**Computed formation energy, lattice parameter a, density and density of states near the Fermi level of crystals of space group Pmmm**

We calculated the formation energy, lattice parameter a, density and density of states near the Fermi level of 7 crystals of space group Pmmm with AM05, using SIESTA, and the results are collected in the table.

```json
[
  {"crystal": "LiLaCdSb2", "formation energy (eV/atom)": -0.599, "a (Å)": 4.2636, "density (g/cm³)": 6.52, "DOS within 0.2 eV of the Fermi level (states/eV per atom)": 0.37},
  {"crystal": "ZrHf3N4", "formation energy (eV/atom)": -2.044, "a (Å)": 3.1907, "density (g/cm³)": 12.30, "DOS within 0.2 eV of the Fermi level (states/eV per atom)": 0.29},
  {"crystal": "Hf3TiN4", "formation energy (eV/atom)": -2.024, "a (Å)": 3.1460, "density (g/cm³)": 12.10, "DOS within 0.2 eV of the Fermi level (states/eV per atom)": 0.34},
  {"crystal": "Zr2TiNbN4", "formation energy (eV/atom)": -1.822, "a (Å)": 3.1341, "density (g/cm³)": 7.18, "DOS within 0.2 eV of the Fermi level (states/eV per atom)": 0.39},
  {"crystal": "Hf2TiNbN4", "formation energy (eV/atom)": -1.837, "a (Å)": 3.1121, "density (g/cm³)": 10.69, "DOS within 0.2 eV of the Fermi level (states/eV per atom)": 0.38},
  {"crystal": "ZrTiH2", "formation energy (eV/atom)": -0.450, "a (Å)": 3.0333, "density (g/cm³)": 5.22, "DOS within 0.2 eV of the Fermi level (states/eV per atom)": 0.57},
  {"crystal": "TiNbMo2N4", "formation energy (eV/atom)": -1.020, "a (Å)": 3.0274, "density (g/cm³)": 8.12, "DOS within 0.2 eV of the Fermi level (states/eV per atom)": 0.59}
]
```

As a rule, though not a strict one, the crystals with a higher density of states near the Fermi level are those with a smaller lattice parameter a. LiLaCdSb2 does not fit this tendency: its density of states near the Fermi level is higher than that of ZrHf3N4 (0.37 states/eV per atom against 0.29 states/eV per atom), yet its lattice parameter a is larger (4.2636 Å against 3.1907 Å). Of all the crystals listed, TiNbMo2N4 has the highest density of states near the Fermi level (0.59 states/eV per atom) and ZrHf3N4 the lowest (0.29 states/eV per atom).